I ran r2SCAN+rVV10 calculations in VASP on 6 yttrium-doped crystals to get their distance to the site's neighbours and change in volume per atom. The table gives the results.

```
crystal   crystal structure                     defect  mean distance to neighbours (Å)  change in volume (%)
MoTe2              P6_3/mmc  Y-doped, cell of 24 atoms                           2.9221                 2.949
ZrO2               P4_2/nmc  Y-doped, cell of 24 atoms                           2.2797                 2.009
HfTe2             CdI2 type  Y-doped, cell of 27 atoms                           3.0127                 1.381
GeSb2Te4                R3m  Y-doped, cell of 28 atoms                           3.0636                 0.871
ZrSe2             CdI2 type  Y-doped, cell of 27 atoms                           2.8126                 0.370
Ba2H3NO6              P-62m  Y-doped, cell of 24 atoms                           2.6047                -9.401
```

Of all entries, Y-doped MoTe2 comes out with the largest change in volume per atom (2.949 %), while Y-doped Ba2H3NO6 has the smallest (-9.401 %). In this set the change in volume per atom does not follow the distance to the site's neighbours in any clear way.